# Calculated mean nearest-neighbour distance and density of crystals of four elements

The table lists the calculated mean nearest-neighbour distance and density of 15 crystals of four elements, obtained at the PBE level with VASP 6.6.1. The column of mean atomic masses derived from the formulas, not from the calculations.

```
crystal      structure  mean atomic mass (u)  mean nearest-neighbour distance (Å)  density (g/cm³)
Al2GaBN4         I-42m                 23.82                                 1.73              4.1
NaLiTi2O4         C2/m                 23.71                                 2.10              3.9
GaIn2BiO6           R3                 60.43                                 2.10              7.5
MoSnBr2N2        P-6m2                 67.08                                 2.31              5.0
AlCuSeS             Cc                 50.39                                 2.33              4.1
ZnSnPF          P4/mmm                 58.52                                 2.38              5.0
Na3LiBrCl3        Ima2                 32.77                                 2.55              1.9
Sr2Zr2Te3O3       Pmmm                 78.85                                 2.59              5.2
KZrAgS3           Cmcm                 55.73                                 2.62              3.9
CdCu2PbTe4       I-42m                119.64                                 2.69              6.2
Ca4CSI2           C2/m                 57.27                                 2.77              3.5
CuAgAuSn         F-43m                121.77                                 2.87             11.1
K2Cd2I3Cl3       P-4m2                 79.01                                 2.94              3.4
Cs2TlAsBr6       Fm-3m                102.45                                 3.01              4.3
Ca2Sn2Pb3Sb      P-4m2                132.62                                 3.40              7.5
```

Broadly, the crystals with the higher mean atomic masses were also those with the larger mean nearest-neighbour distances. Not every pair followed this tendency. GaIn2BiO6 had the higher mean atomic mass (60.43 u against 32.77 u for Na3LiBrCl3), yet its mean nearest-neighbour distance was smaller: 2.10 Å against 2.55 Å. Among these crystals, Ca2Sn2Pb3Sb had the largest mean nearest-neighbour distance, at 3.40 Å, and Al2GaBN4 the smallest, at 1.73 Å.